Films with (110) faces and their work function, density of states near the Fermi level and mean nearest-neighbour distance

For 7 films with (110) faces, we calculated the work function, density of states near the Fermi level and mean nearest-neighbour distance with PBE as implemented in Quantum ESPRESSO.

```
crystal	crystal structure	film	work function (eV)	DOS within 0.2 eV of the Fermi level (states/eV per atom)	mean nearest-neighbour distance (Å)
CoNiCuIr(110)	Pmm2	6.4 Å	5.11	1.35	2.53
FeCo(110)	CsCl type	6.0 Å	4.81	0.74	2.43
NbAlRu2(110)	Heusler	4.4 Å	4.60	0.84	2.53
BaNi2As2(110)	C2/m	11.8 Å	4.12	0.60	2.50
NbMnN(110)	I4_1md	4.5 Å	3.47	0.69	1.89
ZrN(110)	rock salt	8.1 Å	2.94	0.55	2.19
LaC2(110)	I4/mmm	14.0 Å	2.41	0.32	1.75
```

There is a tendency for the density of states near the Fermi level to be higher where the work function is larger. The tendency does not hold for FeCo(110) and NbAlRu2(110). Although FeCo(110) has a larger work function, 4.81 eV compared with 4.60 eV, its density of states near the Fermi level of 0.74 states/eV per atom is lower than the 0.84 states/eV per atom of NbAlRu2(110).